The data set covers 17 crystals of three elements. Their elastic constant C11 and bulk modulus are computed values, from PBEsol calculations run in VASP 6.6.1.

| crystal | structure | C11 (GPa) | bulk modulus (GPa) |
|---|---|---|---|
| Co2NF | P-4m2 | 251.21 | 163.3 |
| BaTiS3 | P3m1 | 97.62 | 66.8 |
| ZnCd2Se3 | P3m1 | 82.09 | 55.4 |
| CaRh2Ge2 | I4/mmm | 200.71 | 116.9 |
| Cd3Te2S | I-4m2 | 72.84 | 47.0 |
| Al4As3P | P3m1 | 134.00 | 75.7 |
| In5As4P | I-4m2 | 100.33 | 57.6 |
| In2AsP | R-3m | 119.14 | 77.6 |
| HgZnTe2 | P6_3mc | 66.69 | 44.6 |
| NbMo3N4 | P-6m2 | 630.17 | 368.8 |
| LiInS2 | R-3m | 125.69 | 53.9 |
| Mg3ZnO4 | Pm-3m | 288.14 | 167.8 |
| K2PdF4 | P4/mmm | 48.27 | 23.8 |
| SrCu2O2 | I4_1/amd | 111.48 | 83.5 |
| InAgSn | P3m1 | 71.60 | 60.9 |
| ZrPtGe2 | P4/nmm | 228.31 | 143.8 |
| Li6NCl3 | P-3m1 | 83.23 | 39.1 |

Crystals with a higher bulk modulus generally also have a higher elastic constant C11, although the pattern is not without exceptions. BaTiS3 and LiInS2 go against this tendency. The bulk modulus of BaTiS3 is higher (66.8 GPa compared with 53.9 GPa), but its elastic constant C11, at 97.62 GPa, is lower than the 125.69 GPa of LiInS2. Splitting the table, the 3 crystals that contain nitrogen average 321.54 GPa in elastic constant C11, and the remainder 124.78 GPa. The highest elastic constant C11 in the table belongs to NbMo3N4 (630.17 GPa), and the lowest to K2PdF4 (48.27 GPa).